## Band gap and formation energy for a set of crystals that contain magnesium

The table below lists the band gap and formation energy of 10 crystals that contain magnesium, calculated with PBEsol in VASP 6.6.1.

```
crystal       structure  band gap (eV)  formation energy (eV/atom)
Mg2Sb      antifluorite            0.0                       -0.15
MgSc2NbO6           R32            0.0                       -2.91
MgBe2PN            C2/m            0.2                       -0.60
Mg2SnTe3           Immm            0.0                       -0.63
MgZrO3             Pnma            4.0                       -3.14
MgCd2S3            Immm            0.6                       -0.84
MgAl4               P-1            0.0                        0.01
Mg2CdWTe6          Imm2            0.0                       -0.05
Mg3RuC4            Immm            0.0                        0.21
Mg5CdO6              R3            2.3                       -2.42
```

There is a general tendency for the formation energy to be lower in crystals whose band gap is larger. Comparing MgBe2PN with MgSc2NbO6 gives a counterexample. The band gap is larger for MgBe2PN (0.2 eV against 0.0 eV), while the formation energy is higher (-0.60 eV/atom against -2.91 eV/atom). The highest formation energy in the table belongs to Mg3RuC4, at 0.21 eV/atom. The lowest belongs to MgZrO3, at -3.14 eV/atom.